Computed band gap, lattice parameter a and effective electron mass of crystals of space group P4/mmm

For 10 crystals of space group P4/mmm, the band gap, lattice parameter a and effective electron mass were calculated with PBE+U in VASP and collected in the table below. The mean atomic mass in the table was not a result of the calculations but followed from the formula.

```
crystal	band gap (eV)	a (Å)	electron mass (mₑ)	mean atomic mass (u)
SrCaHf2O6	3.706	5.83	0.50	58.07
Ce3ZrO8	2.189	3.82	3.20	53.30
Sr3Ti2SnO9	2.315	4.03	0.75	41.42
LuBi2ClO4	1.238	3.87	0.27	86.55
SrCaZr2O6	3.304	5.88	0.52	40.61
LaBi2ClO4	1.291	3.99	0.29	82.04
YBi2ClO4	1.434	3.89	0.27	75.79
Ti2Ge3SnO9	1.490	3.97	0.30	38.42
BaTiSO2	0.903	4.15	0.46	49.85
Ba3Ti2SnO9	1.996	4.11	0.39	51.36
```

In most pairs of crystals, the one with the larger band gap also had the larger effective electron mass. Not every pair followed it. SrCaHf2O6 had a larger band gap than Ce3ZrO8 (3.706 eV against 2.189 eV), but an effective electron mass of 0.50 mₑ, which was smaller than the 3.20 mₑ of Ce3ZrO8. YBi2ClO4 compared with BaTiSO2 is an exception too. Although the band gap of YBi2ClO4 is larger (1.434 eV against 0.903 eV), its effective electron mass is smaller: 0.27 mₑ against 0.46 mₑ. Of the crystals in the table, 3 contain strontium. Their mean band gap was 3.108 eV, against 1.506 eV for the others. SrCaHf2O6 came out with the largest band gap (3.706 eV), while BaTiSO2 had the smallest (0.903 eV).